Crystals that contain silicon: volume per atom, elastic constant C11 and elastic constant C33

Here we look at 16 crystals that contain silicon. Their volume per atom, elastic constant C11 and elastic constant C33 were calculated with MACE-MPA-0 in MACE 0.3.16 and are given in the table.

| crystal | structure | volume per atom (Å³) | C11 (GPa) | C33 (GPa) |
|---|---|---|---|---|
| SiSe2 | P3_221 | 26.331 | 37.8 | 80 |
| AlAgSiS4 | I-4 | 22.443 | 58.9 | 60 |
| Si3Sn13 | P3m1 | 32.497 | 65.6 | 71 |
| Si7Ge3 | R3m | 21.240 | 155.8 | 165 |
| HfNiSi4 | R-3m | 15.527 | 158.7 | 264 |
| Hf3Si3N8 | P-6 | 13.420 | 166.3 | 251 |
| Ni2SiGe | Pmm2 | 12.369 | 169.8 | 385 |
| Co2RuSi6 | P-3m1 | 13.686 | 229.8 | 247 |
| Pd5Pt3Si4 | P3m1 | 15.380 | 247.2 | 148 |
| Co2PdSi6 | P-3m1 | 13.998 | 249.2 | 246 |
| Ti4SiGe | P-6m2 | 15.531 | 276.7 | 282 |
| TiCr3Si4 | R3 | 13.123 | 281.9 | 324 |
| Hf3W2Si3 | P6_3/mcm | 16.411 | 367.1 | 459 |
| NbWSi4 | P4/mmm | 14.043 | 388.4 | 551 |
| MgZnSi2O6 | R3 | 9.181 | 392.2 | 288 |
| NbSiCN | P4/mmm | 10.663 | 402.4 | 303 |

The highest elastic constant C11 belongs to NbSiCN (402.4 GPa). The lowest elastic constant C11 belongs to SiSe2 (37.8 GPa). Crystals with a higher elastic constant C33 mostly have a higher elastic constant C11 as well. The tendency does not hold everywhere. Compare HfNiSi4 and Pd5Pt3Si4: the elastic constant C33 is 264 GPa for HfNiSi4 and 148 GPa for Pd5Pt3Si4, while the elastic constant C11 is 158.7 GPa for HfNiSi4 and 247.2 GPa for Pd5Pt3Si4, so the elastic constant C11 of HfNiSi4 is lower. We find a further case in Ni2SiGe and Ti4SiGe. With 385 GPa, the elastic constant C33 of Ni2SiGe is higher than the 282 GPa of Ti4SiGe, yet the elastic constant C11 of Ni2SiGe, 169.8 GPa, is lower than that of Ti4SiGe, 276.7 GPa.